## Computed volume per atom, density, band gap and formation energy across crystals of space group Amm2

For 11 crystals of space group Amm2, the volume per atom, density, band gap and formation energy were calculated in VASP 6.6.1 at the LDA level and are listed below.

| crystal | volume per atom (Å³) | density (g/cm³) | band gap (eV) | formation energy (eV/atom) |
|---|---|---|---|---|
| ZrHfCo4Si2Ge2 | 13.33 | 8.808 | 0.0 | -0.7276 |
| Sr2ZrHfO6 | 13.66 | 6.578 | 3.5 | -3.7172 |
| NbTlPb2O6 | 14.69 | 9.128 | 1.4 | -1.8541 |
| HfTiGe2 | 16.45 | 9.379 | 0.0 | -0.5485 |
| Mg3Zr3Tl2 | 21.03 | 7.457 | 0.0 | -0.1020 |
| KNa5S6 | 22.01 | 2.178 | 0.7 | -0.9367 |
| CsNa5S6 | 23.60 | 2.581 | 0.7 | -0.8940 |
| Ga3InSb2As2 | 26.28 | 5.665 | 0.0 | -0.1548 |
| La2I3F3 | 27.30 | 5.441 | 2.0 | -2.9735 |
| La2I3Cl3 | 29.61 | 5.362 | 1.7 | -2.2524 |
| La2I3Br3 | 32.17 | 5.795 | 1.6 | -2.1325 |

Band gap decreases at every step of the series La2I3F3 2.0 eV, La2I3Cl3 1.7 eV, La2I3Br3 1.6 eV, where a single element moves down its group. By and large, band gap decreases as formation energy increases across these crystals. The 3 crystals that contain iodine have a mean band gap of 1.8 eV. The others average 0.8 eV.